The table lists the maximum zone-centre phonon frequency without LO shift, Poisson's ratio and longitudinal speed of sound of 17 crystals of three elements, all calculated with r2SCAN in VASP 6.6.1.

| crystal | max. phonon at Γ, no LO shift (cm⁻¹) | Poisson's ratio | longitudinal speed of sound (km/s) |
|---|---|---|---|
| GaAlP2 (R3m) | 443.3 | 0.24 | 7.1 |
| Sn2SbI (P-6m2) | 142.2 | 0.30 | 3.0 |
| Al3P2N (I-4m2) | 556.1 | 0.27 | 8.7 |
| CaTlF3 (cubic perovskite) | 439.6 | 0.30 | 4.1 |
| LaAlO3 (cubic perovskite) | 672.8 | 0.23 | 7.8 |
| LuZrHf2 (Pmm2) | 155.6 | 0.24 | 3.9 |
| Ga4As3P (P-43m) | 342.9 | 0.23 | 5.3 |
| YCdPd (half-Heusler) | 146.7 | 0.38 | 3.8 |
| InTlSe2 (I4/mcm) | 232.2 | 0.28 | 2.6 |
| ScNbO4 (Cmmm) | 803.8 | 0.30 | 8.4 |
| ZrCrN2 (P4/mmm) | 556.8 | 0.23 | 8.2 |
| Al3SbAs2 (P3m1) | 372.2 | 0.25 | 5.6 |
| CsSnCl3 (cubic perovskite) | 74.7 | 0.32 | 3.4 |
| InNiSn (half-Heusler) | 179.1 | 0.30 | 4.3 |
| Al2PN (Pmc2_1) | 672.8 | 0.27 | 9.1 |
| TiSiO4 (F-43m) | 1097.5 | 0.39 | 9.2 |
| Ga4SbAs3 (P-43m) | 254.7 | 0.23 | 4.8 |

The calculated maximum zone-centre phonon frequency without LO shift was highest for TiSiO4 (1097.5 cm⁻¹) and lowest for CsSnCl3 (74.7 cm⁻¹). Where the longitudinal speed of sound was higher, the maximum zone-centre phonon frequency without LO shift was usually higher too. One counterexample was YCdPd, whose longitudinal speed of sound of 3.8 km/s was higher than that of InTlSe2, at 2.6 km/s. Its maximum zone-centre phonon frequency without LO shift, 146.7 cm⁻¹, was nevertheless lower than the 232.2 cm⁻¹ found for InTlSe2. The values for Al3P2N and LaAlO3 did not follow the tendency either. The longitudinal speed of sound was 8.7 km/s for Al3P2N and 7.8 km/s for LaAlO3, so it was higher for Al3P2N, and yet the maximum zone-centre phonon frequency without LO shift of Al3P2N, at 556.1 cm⁻¹, was lower than the 672.8 cm⁻¹ of LaAlO3. The longitudinal speed of sound of Al2PN, 9.1 km/s, was close to that of TiSiO4, 9.2 km/s. Their maximum zone-centre phonon frequencies without LO shift differed clearly, however: 672.8 cm⁻¹ against 1097.5 cm⁻¹. Splitting the table into the 3 crystals that contain oxygen and the rest gave mean maximum zone-centre phonon frequencies without LO shift of 858.0 cm⁻¹ and 326.3 cm⁻¹.